# Calculated formation energy and mean nearest-neighbour distance for crystals that contain indium

Values of formation energy and mean nearest-neighbour distance for 11 crystals that contain indium are given below. They were computed with UPET using PET-OMat-S+D3(BJ). Mean atomic masses are obtained from the formulas and are independent of the calculations.

| crystal | structure | mean atomic mass (u) | formation energy (eV/atom) | mean nearest-neighbour distance (Å) |
|---|---|---|---|---|
| In4Te2SeS | P3m1 | 103.2 | -0.3852 | 2.723 |
| LiInTe2 | I-42d | 94.2 | -0.5906 | 2.723 |
| In2AgAuS4 | P222_1 | 82.8 | -0.4115 | 2.463 |
| Al3GaIn4Se6S2 | P3m1 | 71.7 | -0.5782 | 2.531 |
| InBAsN | P-6m2 | 53.6 | 0.5053 | 2.014 |
| YGa2InN4 | Pmm2 | 49.9 | -0.4724 | 2.168 |
| ScInN2 | Pmmn | 46.9 | -0.9750 | 2.246 |
| Y3Sc2InN6 | P3m1 | 46.3 | -1.6203 | 2.338 |
| Y3Sc2InN6 | P2/m | 46.3 | -1.6129 | 2.322 |
| YAlInN3 | P2_1 | 45.5 | -1.0701 | 2.000 |
| Sc3InN4 | P2_1/m | 38.2 | -1.5512 | 2.231 |

In most cases, the higher the formation energy, the higher the mean atomic mass. One exception: formation energy is 0.5053 eV/atom for InBAsN and -0.5906 eV/atom for LiInTe2, while mean atomic mass is 53.6 u for InBAsN and 94.2 u for LiInTe2, so the mean atomic mass of InBAsN is lower despite its higher formation energy.

The tendency also fails for Sc3InN4 relative to Y3Sc2InN6 (P3m1). With formation energy values of -1.5512 eV/atom and -1.6203 eV/atom, Sc3InN4 has the higher formation energy, whereas its mean atomic mass of 38.2 u is lower than the value of 46.3 u for Y3Sc2InN6 (P3m1). The 4 crystals that contain scandium have a mean formation energy of -1.4399 eV/atom. For the others, the mean is -0.4290 eV/atom.